The following volume per atom, formation energy and band gap values were obtained from VASP calculations with r2SCAN. The set comprised 15 crystals that contain oxygen. The mean atomic mass column was taken from the formula, not from the calculations.

```json
[
  {"crystal": "Y3ScO6", "structure": "Cmc2_1", "volume per atom (Å³)": 13.5, "formation energy (eV/atom)": -3.865, "mean atomic mass (u)": 40.77, "band gap (eV)": 4.28},
  {"crystal": "Y3TaO7", "structure": "Cmcm", "volume per atom (Å³)": 13.1, "formation energy (eV/atom)": -3.747, "mean atomic mass (u)": 50.88, "band gap (eV)": 3.97},
  {"crystal": "LiTaO3", "structure": "R-3c", "volume per atom (Å³)": 10.6, "formation energy (eV/atom)": -2.968, "mean atomic mass (u)": 47.18, "band gap (eV)": 3.74},
  {"crystal": "Ba2NbBiO6", "structure": "I4/m", "volume per atom (Å³)": 15.8, "formation energy (eV/atom)": -2.746, "mean atomic mass (u)": 67.25, "band gap (eV)": 2.55},
  {"crystal": "NaLaTi2O6", "structure": "Imm2", "volume per atom (Å³)": 11.5, "formation energy (eV/atom)": -3.368, "mean atomic mass (u)": 35.36, "band gap (eV)": 2.46},
  {"crystal": "BaCa2Ti3O9", "structure": "Cmmm", "volume per atom (Å³)": 11.9, "formation energy (eV/atom)": -3.427, "mean atomic mass (u)": 33.67, "band gap (eV)": 2.25},
  {"crystal": "TaNbSb2O10", "structure": "Pm", "volume per atom (Å³)": 13.7, "formation energy (eV/atom)": -2.222, "mean atomic mass (u)": 48.38, "band gap (eV)": 1.94},
  {"crystal": "WBi2O6", "structure": "Cmce", "volume per atom (Å³)": 13.5, "formation energy (eV/atom)": -1.839, "mean atomic mass (u)": 77.53, "band gap (eV)": 1.01},
  {"crystal": "Ti3VO8", "structure": "Cmmm", "volume per atom (Å³)": 10.3, "formation energy (eV/atom)": -3.171, "mean atomic mass (u)": 26.88, "band gap (eV)": 0.26},
  {"crystal": "In5CuO8", "structure": "F-43m", "volume per atom (Å³)": 13.4, "formation energy (eV/atom)": -1.623, "mean atomic mass (u)": 54.69, "band gap (eV)": 0.00},
  {"crystal": "Nb2MoO6", "structure": "P4_2/mnm", "volume per atom (Å³)": 11.6, "formation energy (eV/atom)": -2.572, "mean atomic mass (u)": 41.97, "band gap (eV)": 0.00},
  {"crystal": "CsLaTa2O6", "structure": "Fm-3m", "volume per atom (Å³)": 13.6, "formation energy (eV/atom)": -2.895, "mean atomic mass (u)": 72.97, "band gap (eV)": 0.00},
  {"crystal": "ZnSn2O3", "structure": "P-3m1", "volume per atom (Å³)": 13.8, "formation energy (eV/atom)": -0.928, "mean atomic mass (u)": 58.47, "band gap (eV)": 0.00},
  {"crystal": "TiNbPb2O6", "structure": "Pmm2", "volume per atom (Å³)": 12.9, "formation energy (eV/atom)": -2.416, "mean atomic mass (u)": 65.12, "band gap (eV)": 0.00},
  {"crystal": "Sc2ZnGeO6", "structure": "P4/mmm", "volume per atom (Å³)": 10.5, "formation energy (eV/atom)": -2.134, "mean atomic mass (u)": 32.39, "band gap (eV)": 0.00}
]
```

In most cases, the crystals with the larger band gap showed the lower formation energy. The trend did not hold for WBi2O6 compared with CsLaTa2O6. Although WBi2O6 had the larger band gap (1.01 eV versus 0.00 eV), its formation energy (-1.839 eV/atom) was higher than that of CsLaTa2O6 (-2.895 eV/atom).

Calculations of this kind did not show whether all of these crystals could be synthesised, and some were known only as hypothetical structures.